This table contains calculated substitution energy and maximum gap near the Fermi level for 14 gold-doped crystals. Method: PBEsol. Code: VASP 6.6.1.

```
crystal,crystal structure,defect,substitution energy (eV),max. gap near the Fermi level (eV)
Si2N2O,Cmc2_1,"Au-doped, cell of 40 atoms",10.0,3.3
Al2O3,R-3c,"Au-doped, cell of 40 atoms",10.3,2.8
Rb2MgF4,I4/mmm,"Au-doped, cell of 35 atoms",9.0,2.8
PbCl2,Pnma,"Au-doped, cell of 24 atoms",3.6,1.9
MgSe,zinc blende,"Au-doped, cell of 54 atoms",3.7,1.8
BeTeO4,I-4,"Au-doped, cell of 30 atoms",6.9,1.7
Mg3ZnO4,Cmmm,"Au-doped, cell of 32 atoms",4.9,0.8
CdS,wurtzite,"Au-doped, cell of 36 atoms",2.4,0.7
ScPtSb,half-Heusler,"Au-doped, cell of 24 atoms",1.9,0.6
ZnPdP4,Pc,"Au-doped, cell of 24 atoms",1.4,0.5
ZnCd3Te4,P-43m,"Au-doped, cell of 32 atoms",1.3,0.5
In2CdSe4,P-42m,"Au-doped, cell of 28 atoms",2.0,0.4
In2HgSe4,I-4,"Au-doped, cell of 35 atoms",1.3,0.3
HfTiNi2O6,R3,"Au-doped, cell of 40 atoms",3.1,0.3
```

Mean substitution energy: 7.0 eV for the 5 crystals that contain oxygen, 3.0 eV for the rest. The table shows a broad positive relation between substitution energy and maximum gap near the Fermi level: a higher substitution energy usually accompanies a larger maximum gap near the Fermi level. An exception is Au-doped HfTiNi2O6: its substitution energy is higher than that of Au-doped ScPtSb (3.1 eV against 1.9 eV), yet its maximum gap near the Fermi level is smaller (0.3 eV against 0.6 eV). Au-doped BeTeO4 and Au-doped PbCl2 also depart from the tendency. Au-doped BeTeO4 has the higher substitution energy (6.9 eV against 3.6 eV), but its maximum gap near the Fermi level, 1.7 eV, is smaller than that of Au-doped PbCl2, 1.9 eV. The defect energies given are for neutral defects, with atoms exchanged with the pure elements.